# Band gap, volume per atom and formation energy calculated for crystals of space group C2/m

We calculated the band gap, volume per atom and formation energy of 10 crystals of space group C2/m with r2SCAN, using VASP, and collect the results in the table below. Unlike the other columns, the mean atomic mass does not result from the calculations and is obtained from the formula alone.

```
crystal     band gap (eV)  volume per atom (Å³)  mean atomic mass (u)  formation energy (eV/atom)
TiGe3O8               2.2                 9.635                  32.8                      -2.215
AgPS3                 1.6                22.138                  47.0                      -0.260
Cd4SeS3               0.3                21.064                  78.1                      -0.692
ZrTa5C6               0.0                11.412                  89.0                      -0.794
TiNb4N5               0.0                10.534                  49.0                      -1.346
Nb3Al8                0.0                15.924                  45.0                      -0.393
Hf2NbWC4              0.0                11.500                  85.2                      -0.772
ZrHfTi2S8             0.1                21.566                  51.8                      -1.644
Sc2Al2GaN5            1.6                 9.817                  28.4                      -1.443
Sc2Ge2O7              5.1                12.553                  31.6                      -2.795
```

The band gap and the mean atomic mass are inversely correlated: where the band gap is larger, the mean atomic mass is usually lower. For Cd4SeS3 and Nb3Al8 the trend is reversed: Cd4SeS3 has the larger band gap of the two (0.3 eV against 0.0 eV), while its mean atomic mass is higher (78.1 u against 45.0 u).